**Density of states near the Fermi level and maximum atomic spin moment of point defects in crystals that contain platinum**

Calculated values of density of states near the Fermi level and maximum atomic spin moment for 13 point defects in crystals that contain platinum are collected in the table. The calculations used r2SCAN in the unnamed plane-wave code. All structures come from an earlier relaxation with PBE, a different method.

| crystal | crystal structure | defect | DOS within 0.4 eV of the Fermi level (states/eV per atom) | max. spin moment of an atom (μB) |
|---|---|---|---|---|
| Ni3Pt | Cu3Au type | Ni vacancy, cell of 31 atoms | 1.13 | 1.05 |
| Al2CoPt | P4/mmm | Ag-doped, cell of 32 atoms | 0.27 | 1.09 |
| Al3CoNiPt | C2/m | Pd-doped, cell of 24 atoms | 0.30 | 1.34 |
| Co2Ni3PtSi6 | Pm | Co-on-Si antisite (site 2 of 6), cell of 24 atoms | 0.40 | 1.54 |
| CoPtSi2 | Pmc2_1 | Mn-doped, cell of 32 atoms | 0.25 | 1.59 |
| CoNiPt | P3m1 | Co-on-Ni antisite, cell of 27 atoms | 0.98 | 2.17 |
| CoNiPdPt | Pmmm | 25% Al | 0.83 | 2.21 |
| FeNi6Pt | P4/mmm | Ir-doped, cell of 32 atoms | 0.93 | 3.18 |
| FeCoNiPt | P4/mmm | Ni-on-Pt antisite, cell of 32 atoms | 0.66 | 3.19 |
| FeNiPt | Cm | Ni vacancy (next to 3 Fe, 3 Ni and 6 Pt), cell of 35 atoms | 0.75 | 3.27 |
| FeHgPt2 | P4/mmm | Hg vacancy, cell of 31 atoms | 0.51 | 3.49 |
| Fe2Ni2PdPt3 | Cmmm | 8.33% Au | 0.64 | 3.50 |
| Mn5Pt2Re | P4/mmm | Pt vacancy (next to 12 Mn), cell of 31 atoms | 0.76 | 3.81 |

No clear link between the maximum atomic spin moment and the density of states near the Fermi level can be seen here. Of the crystals in the table, the Pt vacancy in Mn5Pt2Re has the largest maximum atomic spin moment, 3.81 μB, and the Ni vacancy in Ni3Pt the smallest maximum atomic spin moment, 1.05 μB. Taking the 5 crystals that contain iron as one group, their mean maximum atomic spin moment is 3.33 μB, against 1.85 μB for the rest.